## Computed band gap and mean nearest-neighbour distance of sheets that contain selenium

Below you find the band gap and mean nearest-neighbour distance for 6 sheets that contain selenium. The numbers are calculated values. We used BLYP+D3(BJ) in SIESTA 5.4.2.

```
crystal                         form  band gap (eV)  mean nearest-neighbour distance (Å)
In2SeS        turned 180°, S over In            1.0                               2.6362
AlSe                        4 layers            1.3                               2.4744
Ga4TeSeS2               single layer            1.4                               2.4728
GaInSe2                 single layer            1.5                               2.5997
Al2Ga2TeSeS2            single layer            1.5                               2.4388
Al4TeSeS2               single layer            1.6                               2.4482
```

The mean nearest-neighbour distance and the band gap mostly move in opposite directions here. Where the mean nearest-neighbour distance is larger, the band gap is usually smaller. Compare GaInSe2 with Ga4TeSeS2. The mean nearest-neighbour distance is 2.5997 Å for GaInSe2 and 2.4728 Å for Ga4TeSeS2. By the tendency, you would expect the opposite of what we find: the band gap of GaInSe2 is larger, 1.5 eV against 1.4 eV.

The mean band gap is 1.5 eV for the 3 crystals that contain tellurium. It is 1.3 eV for all the others. Of all crystals here, Al4TeSeS2 has the largest band gap: 1.6 eV. In2SeS has the smallest band gap: 1.0 eV.